# Longitudinal speed of sound and shear modulus of crystals that contain molybdenum

The table below lists the longitudinal speed of sound and shear modulus of 17 crystals that contain molybdenum, all calculated with MACE-MPA-0 in MACE.

| crystal | structure | longitudinal speed of sound (km/s) | shear modulus (GPa) |
|---|---|---|---|
| Mg2WMoH4O10 | P1 | 5.0 | 27.2 |
| CuPtRuMo9 | P4mm | 5.0 | 33.1 |
| Cu5Mo | R-3c | 5.0 | 46.0 |
| Nb5Mo3 | P4/mmm | 5.5 | 47.2 |
| NaLiZrMoO6 | R3 | 6.1 | 50.3 |
| AgMo3 | Cu3Au type | 5.5 | 50.6 |
| LaMoGe3 | P6_3/mmc | 4.9 | 51.3 |
| NbRu4Mo | C2/m | 6.0 | 57.6 |
| MoN | NiAs type | 7.0 | 60.2 |
| HfMoGe | I4mm | 4.9 | 69.1 |
| TiNb2Co7Mo3 | R3m | 5.6 | 76.9 |
| AlGaMo4C2 | P-6m2 | 6.2 | 88.8 |
| ZrTaAl12WMo | Pmm2 | 6.8 | 91.2 |
| WMoO6 | Cmmm | 7.4 | 91.6 |
| ZrHfTi2Mo2N6 | Pm | 6.7 | 98.9 |
| ZrIr2MoSi2 | Pmc2_1 | 5.7 | 105.1 |
| WMo2N3 | C2/m | 7.9 | 218.2 |

At the top end of the shear modulus range sits WMo2N3 with 218.2 GPa, and at the bottom end sits Mg2WMoH4O10 with 27.2 GPa. There is a general tendency for the longitudinal speed of sound to be higher in crystals whose shear modulus is higher. Exceptions exist. Take ZrIr2MoSi2: its shear modulus, 105.1 GPa, is higher than that of MoN, 60.2 GPa. Yet its longitudinal speed of sound, 5.7 km/s, is lower than that of MoN, 7.0 km/s. On average, the shear modulus is 125.8 GPa for the 3 crystals that contain nitrogen, and 63.3 GPa for the others.